Values of maximum atomic spin moment and density of states near the Fermi level were computed with PBEsol in VASP for 11 crystals that contain oxygen. They are listed below.

| crystal | structure | max. spin moment of an atom (μB) | DOS within 0.2 eV of the Fermi level (states/eV per atom) |
|---|---|---|---|
| LaRu2BiO6 | P4/mmm | 0.354 | 0.8 |
| ScTi2BiO6 | P4/mmm | 0.153 | 0.8 |
| Cs2CuO2 | I4/mmm | 0.342 | 0.7 |
| CrNiO3 | R3c | 2.311 | 0.7 |
| VGaO3 | R3c | 1.842 | 0.6 |
| ScFeBi2O6 | P4/mmm | 2.297 | 0.5 |
| TiTaN2O | Fmmm | 0.755 | 0.5 |
| Mn2CdGeO6 | P-3m1 | 3.149 | 0.4 |
| Ba2MnMoO6 | P4/mmm | 3.289 | 0.3 |
| LiMn2InO4 | Pmm2 | 4.408 | 0.1 |
| Sr2Mn2O5 | P4/mmm | 3.192 | 0.1 |

The maximum atomic spin moment of Mn2CdGeO6 is 3.149 μB and that of Sr2Mn2O5 is 3.192 μB, almost equal. Their densities of states near the Fermi level differ clearly, 0.4 states/eV per atom against 0.1 states/eV per atom. Crystals with a larger maximum atomic spin moment mostly have a lower density of states near the Fermi level.

This does not hold for CrNiO3 and TiTaN2O: CrNiO3 has the larger maximum atomic spin moment of the two, 2.311 μB compared with 0.755 μB, while its density of states near the Fermi level of 0.7 states/eV per atom is higher than the 0.5 states/eV per atom of TiTaN2O. The mean density of states near the Fermi level is 0.2 states/eV per atom for the 4 crystals that contain manganese and 0.7 states/eV per atom for all other crystals in the table.